VASP 6.6.1 calculations at the PBE level provide the maximum atomic spin moment and maximum gap near the Fermi level listed here for 14 point defects in crystals that contain manganese.

\begin{tabular}{lrrrr}
\hline
crystal & crystal structure & defect & max. spin moment of an atom (μB) & max. gap near the Fermi level (eV) \\
\hline
NaMnAs & P4/nmm & Mg-doped, cell of 24 atoms & 3.665 & 0.390 \\
MnZnS2 & Cm & Zn interstitial, cell of 33 atoms & 4.117 & 0.359 \\
K2MnPI & Ima2 & P-on-Mn antisite, cell of 30 atoms & 4.177 & 0.437 \\
Mn2TeSe & Cm & Te vacancy, cell of 31 atoms & 4.187 & 0.752 \\
MnZn4Te5 & Cm & O interstitial, cell of 31 atoms & 4.261 & 0.276 \\
MnCd2S3 & P3m1 & P-doped, cell of 24 atoms & 4.272 & 0.491 \\
TiMnO3 & R-3 & Mn vacancy, cell of 39 atoms & 4.327 & 0.857 \\
MnBr2 & – & 14.3\% Li, sheet & 4.329 & 1.482 \\
MnO & R-3m & Mn vacancy, cell of 27 atoms & 4.343 & 0.714 \\
HfMnO3 & R3c & Cu-doped, cell of 40 atoms & 4.359 & 1.627 \\
TiMn2SnO6 & R3 & Sc-doped, cell of 40 atoms & 4.386 & 0.747 \\
MnSnO3 & R-3 & Sn-on-Mn antisite, cell of 40 atoms & 4.435 & 0.833 \\
Na4Li2MnCl8 & I4/mmm & middle pair of Br dopants, cell of 30 atoms & 4.459 & 2.469 \\
MnF2 & P4\_2/mnm & F vacancy, cell of 23 atoms & 4.577 & 0.761 \\
\hline
\end{tabular}

- Of all entries, Na4Li2MnCl8 (middle pair of Br dopants) has the largest maximum gap near the Fermi level, at 2.469 eV, and the O interstitial in MnZn4Te5 the smallest, at 0.276 eV.
- The table shows a tendency for a larger maximum gap near the Fermi level to go along with a larger maximum atomic spin moment.
- Against the tendency, the Mn vacancy in TiMnO3 has a larger maximum gap near the Fermi level than Sc-doped TiMn2SnO6 (0.857 eV against 0.747 eV) and still a maximum atomic spin moment that is smaller, 4.327 μB against 4.386 μB.